Crystals that contain iron compared by degree of spin polarisation near the Fermi level, density of states near the Fermi level and maximum atomic spin moment

Below are 7 crystals that contain iron with their degree of spin polarisation near the Fermi level, density of states near the Fermi level and maximum atomic spin moment, as calculated using FLEUR with PBE. The crystal structures had been relaxed with PBEsol before these calculations. No calculation is behind the mean atomic mass. It is fixed by the formula.

| crystal | structure | degree of spin polarisation (%) | mean atomic mass (u) | DOS within 0.2 eV of the Fermi level (states/eV per atom) | max. spin moment of an atom (μB) |
|---|---|---|---|---|---|
| Ba2MnFeO6 | P4/mmm | 49 | 48 | 0.3 | 2.87 |
| FePd3 | P4/mmm | 40 | 94 | 0.8 | 3.04 |
| MnGaFeCo | F-43m | 89 | 60 | 1.0 | 2.43 |
| FeW3 | R-3m | 30 | 152 | 0.8 | 2.20 |
| FeCoAu | Pmm2 | 66 | 104 | 0.9 | 2.79 |
| La2TiFeO6 | Fm-3m | 97 | 48 | 0.3 | 3.57 |
| TiFeO3 | R-3 | 100 | 30 | 0.4 | 3.54 |

Maximum atomic spin moment ranges from 2.20 μB for FeW3 up to 3.57 μB for La2TiFeO6. As a general tendency, a higher mean atomic mass goes with a smaller maximum atomic spin moment in this table. Against the tendency, FePd3 shows a higher mean atomic mass than Ba2MnFeO6 (94 u vs. 48 u), while its maximum atomic spin moment is larger (3.04 μB vs. 2.87 μB). Splitting the table, the 3 crystals that contain oxygen average 3.33 μB in maximum atomic spin moment, while the remaining ones average 2.62 μB.